# Results for crystals of two elements: density, mean nearest-neighbour distance and formation energy

We calculated the density, mean nearest-neighbour distance and formation energy of 9 crystals of two elements. The calculations used HSE06 and were run in the unnamed code.

```
crystal,structure,density (g/cm³),mean nearest-neighbour distance (Å),formation energy (eV/atom)
InSn3,I-42d,7.2,3.0070,0.0903
Sn3Pb,I-42d,8.2,3.0352,0.1221
Mg2Ge3,C2/m,4.6,2.8695,0.0818
MgS,wurtzite,2.1,2.4503,-1.5808
AlP,NiAs type,3.0,2.5147,-0.4438
AlAs,Cmcm,4.7,2.6216,-0.2758
TaRh,P4/nmm,14.8,2.6002,-0.5789
MgS,rock salt,2.7,2.5970,-1.5935
CuSn2,fluorite,7.4,2.7971,0.0670
```

In general, a higher formation energy goes with a larger mean nearest-neighbour distance. An exception to the trend: MgS (wurtzite) has a higher formation energy than MgS (rock salt) (-1.5808 eV/atom against -1.5935 eV/atom), but a smaller mean nearest-neighbour distance (2.4503 Å against 2.5970 Å). At the top of the range in formation energy is Sn3Pb, with 0.1221 eV/atom. At the bottom is MgS (rock salt), with -1.5935 eV/atom.